**Calculated mean nearest-neighbour distance and surface energy of films with (111) faces**

For 10 films with (111) faces, the mean nearest-neighbour distance and surface energy given here were calculated with PET-OMat-S, using UPET.

| crystal | crystal structure | film | mean nearest-neighbour distance (Å) | surface energy (J/m²) |
|---|---|---|---|---|
| Ni(111) | fcc | 8.1 Å | 2.4591 | 2.05 |
| Ir2P(111) | antifluorite | 19.4 Å | 2.4057 | 1.92 |
| GaNi3(111) | Cu3Au type | 6.2 Å | 2.4873 | 1.65 |
| LaB6(111) | Pm-3m | 4.8 Å | 1.8077 | 1.60 |
| TiZn3(111) | Cu3Au type | 6.7 Å | 2.7059 | 1.36 |
| TiGa3(111) | Cu3Au type | 4.5 Å | 2.7163 | 0.85 |
| MgAg3(111) | Cu3Au type | 9.4 Å | 2.9065 | 0.77 |
| SrF2(111) | fluorite | 6.8 Å | 2.5041 | 0.35 |
| Ba(111) | fcc | 7.1 Å | 4.3824 | 0.19 |
| K2PtBr6(111) | Fm-3m | 6.1 Å | 2.7101 | 0.03 |

The surface energy ranges from 0.03 J/m² for K2PtBr6(111) to 2.05 J/m² for Ni(111). In general, a higher surface energy goes together with a smaller mean nearest-neighbour distance in this set, although the relation is not strict. An exception is Ni(111) compared with LaB6(111): its surface energy is higher, 2.05 J/m² against 1.60 J/m², yet its mean nearest-neighbour distance, 2.4591 Å, is larger than the 1.8077 Å of LaB6(111).